Crystals that contain platinum: density of states near the Fermi level and Fermi velocity

We calculated the density of states near the Fermi level and Fermi velocity of 15 crystals that contain platinum with rSCAN, using GPAW. The results are collected in the table. Before these calculations, all structures had already been relaxed with PBEsol. We did not compute the mean atomic mass. It was obtained from the chemical formula.

```
crystal      structure  mean atomic mass (u)  DOS within 0.2 eV of the Fermi level (states/eV per atom)  mean Fermi velocity (×10⁵ m/s)
LiLu2Pt        Heusler                   138                                                      0.685                            3.32
FeCoPt            P3m1                   103                                                      0.923                            3.27
CePt              Cmcm                   168                                                      2.975                            1.29
NiPtSi    half-Heusler                    94                                                      0.569                            7.17
NiPtIrRu          Pmmm                   137                                                      1.472                            3.22
NiPtSiGe          P4mm                    89                                                      0.247                            6.44
CoNiPtRu          Pmmm                   103                                                      0.642                            3.93
TiPt         CsCl type                   121                                                      1.308                            4.07
VPtSi     half-Heusler                    91                                                      0.636                            1.85
PtSi          wurtzite                   112                                                      0.306                            9.79
CePt              R-3m                   168                                                      1.390                            3.87
ScPt3       Cu3Au type                   158                                                      0.659                            4.11
Li3Pt            Fm-3m                    54                                                      0.292                            6.84
TiPtN2            R-3m                    68                                                      0.575                            4.13
CePt         CsCl type                   168                                                      2.593                            1.96
```

The highest Fermi velocity in the table was found for PtSi, at 9.79 ×10⁵ m/s. The lowest Fermi velocity was that of CePt (Cmcm), at 1.29 ×10⁵ m/s. Crystals with a higher Fermi velocity mostly had a lower density of states near the Fermi level, though not in every case. The trend did not hold for TiPt and VPtSi: TiPt had the higher Fermi velocity (4.07 ×10⁵ m/s, against 1.85 ×10⁵ m/s for VPtSi), but its density of states near the Fermi level, 1.308 states/eV per atom, was higher than that of VPtSi, 0.636 states/eV per atom. For the 4 crystals that contain silicon, the mean Fermi velocity came to 6.31 ×10⁵ m/s, compared with 3.64 ×10⁵ m/s for the others. Whether all of these crystals can actually be made was not shown by the calculations, and some exist only on paper.